For 7 crystals of two elements, volume per atom and minimum direct gap were computed with PBEsol, using Quantum ESPRESSO, and are collected below. Unlike the other columns, the mean atomic mass was not obtained from the calculations. It follows from the formula.

| crystal | structure | volume per atom (Å³) | minimum direct gap (eV) | mean atomic mass (u) |
|---|---|---|---|---|
| BN | wurtzite | 5.885 | 8.21 | 12.4 |
| B6O | R-3m | 7.289 | 1.84 | 11.6 |
| HfO2 | P2_12_12 | 10.733 | 3.80 | 70.2 |
| Si5Ge9 | R3m | 21.670 | 0.54 | 56.7 |
| PbBr2 | rutile | 37.343 | 2.58 | 122.3 |
| MgI2 | P6_3/mmc | 40.283 | 1.60 | 92.7 |
| CsCl | zinc blende | 55.968 | 4.78 | 84.2 |

CsCl has the largest volume per atom of the set, 55.968 Å³, while the smallest volume per atom is that of BN, 5.885 Å³. Sorting by mean atomic mass roughly sorts by volume per atom as well, with a higher mean atomic mass usually meaning a larger volume per atom. An exception is PbBr2 against CsCl. Its mean atomic mass is higher (122.3 u against 84.2 u), yet its volume per atom is smaller (37.343 Å³ against 55.968 Å³).